Summary of computed band gap, electron affinity and mean nearest-neighbour distance for films that contain aluminium

The following table contains the calculated band gap, electron affinity and mean nearest-neighbour distance for 14 films that contain aluminium. All values were obtained with PBEsol in GPAW 26.7.0.

```
crystal	crystal structure	film	band gap (eV)	electron affinity (eV)	mean nearest-neighbour distance (Å)
AlGa2As3(11-20)	P3m1	10.1 Å	0.680	4.4	2.448
VAlC2(10-10)	P6_3mc	5.7 Å	0.401	4.8	1.953
ScAlN2(110)	P4/mmm	4.3 Å	1.085	2.5	2.043
Al3AsPN(11-20)	P3m1	7.3 Å	1.252	4.1	2.113
GaAlAs2(11-20)	R3m	6.0 Å	0.205	5.0	2.453
AlInO3(010)	Cc	6.1 Å	2.094	4.4	1.793
ScAlInN3(11-20)	P3m1	6.2 Å	0.331	4.1	2.016
AlGaInAs3(100)	Imm2	8.2 Å	0.920	4.1	2.481
AlBBiAs(11-20)	R3m	7.9 Å	0.425	4.3	2.214
AlAs(10-10)	wurtzite	3.5 Å	2.413	3.2	2.406
AlGa2Sb2As(010)	Imm2	8.5 Å	0.628	4.1	2.550
AlIn2Cu3O6(100)	–	14 Å, O at the surface	0.190	5.5	1.878
Al4AsP3(010)	Cm	5.9 Å	0.286	5.2	2.358
AlInAs2(11-20)	R3m	6.2 Å	0.363	4.8	2.494
```

The largest electron affinity in the set belonged to AlIn2Cu3O6(100), at 5.5 eV, while ScAlN2(110) had the smallest electron affinity, at 2.5 eV. The band gap tended to be smaller where the electron affinity was larger, with some exceptions. Compared with ScAlInN3(11-20), AlGa2As3(11-20) had a larger electron affinity (4.4 eV against 4.1 eV) but a larger band gap (0.680 eV against 0.331 eV), contrary to the trend. Averaged over the 3 crystals that contain nitrogen, the electron affinity was 3.6 eV, whereas the average over the rest was 4.5 eV.